## Crystals that contain iron and their calculated net spin moment per atom outside the frozen 4f shells and volume per atom

For 8 crystals that contain iron we calculated the net spin moment per atom outside the frozen 4f shells and volume per atom with PBE, using VASP 6.6.1, and the results are collected in the table below.

```
crystal	structure	net moment per atom, without frozen 4f (μB)	volume per atom (Å³)
Nd2Fe4Cu2P5	I4/mmm	0.06	14.81
Nd2Fe3Si2	P2_1/c	0.65	18.63
Tm4MgFe	F-43m	0.00	24.89
Nd6In16Fe6Ru	I4/mmm	0.00	22.42
NdFe4As12	Im-3	0.04	17.14
HoFe4As12	Im-3	0.05	17.01
HoIn6Fe4	I-42m	0.00	20.59
HoFe6Co6C6	R-3m	0.29	9.43
```

The net spin moment per atom outside the frozen 4f shells and the volume per atom broadly move in opposite directions: a larger net spin moment per atom outside the frozen 4f shells usually comes with a smaller volume per atom. Nd2Fe3Si2 and Nd2Fe4Cu2P5 go against this tendency: with a net spin moment per atom outside the frozen 4f shells of 0.65 μB, Nd2Fe3Si2 exceeds Nd2Fe4Cu2P5 (0.06 μB) in this respect, yet its volume per atom, 18.63 Å³, is larger than that of Nd2Fe4Cu2P5, 14.81 Å³. With PBE, calculated volumes are usually a little larger than measured, so the densities come out slightly low.